## Table of band gaps for crystals of space group P-43m

Listed below are 7 crystals of space group P-43m with their band gaps. The values were calculated in FLEUR MaX-R8.1 at the PBEsol level. The mean atomic mass in the table was not a result of the calculations but followed from the formula.

<table>
<tr><th>crystal</th><th>mean atomic mass (u)</th><th>band gap (eV)</th></tr>
<tr><td>Al3InAs4</td><td>61.93</td><td>1.29</td></tr>
<tr><td>Al3InSb4</td><td>85.35</td><td>0.84</td></tr>
<tr><td>YScGaAu</td><td>100.14</td><td>0.00</td></tr>
<tr><td>Al3InP4</td><td>39.96</td><td>1.64</td></tr>
<tr><td>Pd4SnN4</td><td>66.71</td><td>0.00</td></tr>
<tr><td>Hf3TiO8</td><td>59.28</td><td>3.42</td></tr>
<tr><td>Al3InN4</td><td>31.47</td><td>2.47</td></tr>
</table>

The band gap decreased at every step down the group in the series Al3InN4 2.47 eV, Al3InP4 1.64 eV, Al3InAs4 1.29 eV, Al3InSb4 0.84 eV. Where the band gap was larger, the mean atomic mass was usually lower. One counterexample was Al3InSb4, whose band gap of 0.84 eV was larger than that of Pd4SnN4, at 0.00 eV. Its mean atomic mass, 85.35 u, was nevertheless higher than the 66.71 u found for Pd4SnN4.